Table of volume per atom, Fermi velocity and density for crystals of two elements

The table lists the volume per atom, Fermi velocity and density of 13 crystals of two elements, calculated with PBE+SOC in the unnamed plane-wave code.

| crystal | volume per atom (Å³) | mean Fermi velocity (×10⁵ m/s) | density (g/cm³) |
|---|---|---|---|
| TaMo (Cmmm) | 16.884 | 6.41 | 13.6 |
| YbTe (rock salt) | 30.735 | 1.03 | 8.1 |
| MoN (rock salt) | 10.191 | 5.84 | 9.0 |
| BaSr3 (Fm-3m) | 56.337 | 2.26 | 2.9 |
| NbC (rock salt) | 11.275 | 7.98 | 7.7 |
| HfN (rock salt) | 11.743 | 10.51 | 13.6 |
| WN (wurtzite) | 11.857 | 3.65 | 13.9 |
| TaC (rock salt) | 11.193 | 9.39 | 14.3 |
| TiGe (I-4m2) | 17.258 | 3.55 | 5.8 |
| TaGe (I-4m2) | 18.131 | 5.53 | 11.6 |
| TaW (Cmmm) | 17.029 | 5.93 | 17.8 |
| TaRe (Cmmm) | 16.403 | 6.22 | 18.6 |
| BaCu (CsCl type) | 30.799 | 5.06 | 5.4 |

Most crystals with a higher Fermi velocity show a smaller volume per atom. One exception is TaMo against MoN: TaMo has the higher Fermi velocity (6.41 ×10⁵ m/s against 5.84 ×10⁵ m/s), yet its volume per atom is larger (16.884 Å³ against 10.191 Å³). The Fermi velocity ranges from 1.03 ×10⁵ m/s for YbTe to 10.51 ×10⁵ m/s for HfN.